Electron affinity, ionisation energy and minimum direct gap for single layers that contain sulfur

The following 7 single layers that contain sulfur are listed with their electron affinity, ionisation energy and minimum direct gap, as calculated in GPAW 26.7.0 with SCAN. The crystal structures were relaxed beforehand with PBE+D3(BJ).

| crystal | electron affinity (eV) | ionisation energy (eV) | minimum direct gap (eV) |
|---|---|---|---|
| SiS2 | 3.1 | 6.78 | 3.87 |
| ZrS2 | 5.3 | 6.76 | 2.03 |
| ZrHfS4 | 5.3 | 6.71 | 1.46 |
| HfTiS4 | 5.7 | 6.34 | 0.66 |
| MoS2 | 4.3 | 6.18 | 1.86 |
| WS2 | 4.0 | 5.93 | 1.97 |
| Cu2WS4 | 4.1 | 5.89 | 2.09 |

The largest minimum direct gap belongs to SiS2, at 3.87 eV. The smallest belongs to HfTiS4, at 0.66 eV. Crystals with a larger electron affinity mostly have a smaller minimum direct gap. Against the tendency: electron affinity 5.3 eV for ZrS2 and 4.3 eV for MoS2, minimum direct gap 2.03 eV and 1.86 eV. The minimum direct gap of ZrS2 is thus larger despite its larger electron affinity.